The values of surface energy and mean nearest-neighbour distance shown here for 11 films that contain selenium come from PET-OMat-S calculations carried out in UPET.

```json
[
  {"crystal": "SnPb3Te2Se2(100)", "crystal structure": "C2/m", "film": "14.4 Å", "surface energy (J/m²)": 0.24, "mean nearest-neighbour distance (Å)": 2.9938},
  {"crystal": "SnPbSe2(11-20)", "crystal structure": "R-3m", "film": "4.3 Å", "surface energy (J/m²)": 0.15, "mean nearest-neighbour distance (Å)": 2.7922},
  {"crystal": "BiSbTe2Se(010)", "crystal structure": "Cm", "film": "4.2 Å", "surface energy (J/m²)": 0.16, "mean nearest-neighbour distance (Å)": 2.7411},
  {"crystal": "Cd2TeSe(100)", "crystal structure": "P4/nmm", "film": "4.2 Å", "surface energy (J/m²)": 0.18, "mean nearest-neighbour distance (Å)": 2.7142},
  {"crystal": "GeSnSe2(110)", "crystal structure": "Cmc2_1", "film": "8.3 Å", "surface energy (J/m²)": 0.17, "mean nearest-neighbour distance (Å)": 2.6409},
  {"crystal": "PdSbSe(001)", "crystal structure": "P2_13", "film": "12.6 Å", "surface energy (J/m²)": 0.38, "mean nearest-neighbour distance (Å)": 2.6267},
  {"crystal": "ZnCdHgSe3(11-20)", "crystal structure": "P3m1", "film": "6.4 Å", "surface energy (J/m²)": 0.22, "mean nearest-neighbour distance (Å)": 2.5429},
  {"crystal": "Mg3Hg2SeS4(11-20)", "crystal structure": "R3m", "film": "8.2 Å", "surface energy (J/m²)": 0.32, "mean nearest-neighbour distance (Å)": 2.4585},
  {"crystal": "Zn5SeS4(11-20)", "crystal structure": "R3m", "film": "3.8 Å", "surface energy (J/m²)": 0.27, "mean nearest-neighbour distance (Å)": 2.2819},
  {"crystal": "ZnBeSe2(11-20)", "crystal structure": "P3m1", "film": "7.7 Å", "surface energy (J/m²)": 0.24, "mean nearest-neighbour distance (Å)": 2.2571},
  {"crystal": "SrCo2SeC(100)", "crystal structure": "I4mm", "film": "5.4 Å", "surface energy (J/m²)": 0.90, "mean nearest-neighbour distance (Å)": 2.1505}
]
```

- A larger mean nearest-neighbour distance tends to go with a lower surface energy, although not in every case.
- One exception is SnPb3Te2Se2(100) against GeSnSe2(110): SnPb3Te2Se2(100) has the larger mean nearest-neighbour distance (2.9938 Å against 2.6409 Å), yet its surface energy is higher, at 0.24 J/m² compared with 0.17 J/m².
- Of all the entries, SnPb3Te2Se2(100) comes out with the largest mean nearest-neighbour distance (2.9938 Å) and SrCo2SeC(100) with the smallest mean nearest-neighbour distance (2.1505 Å).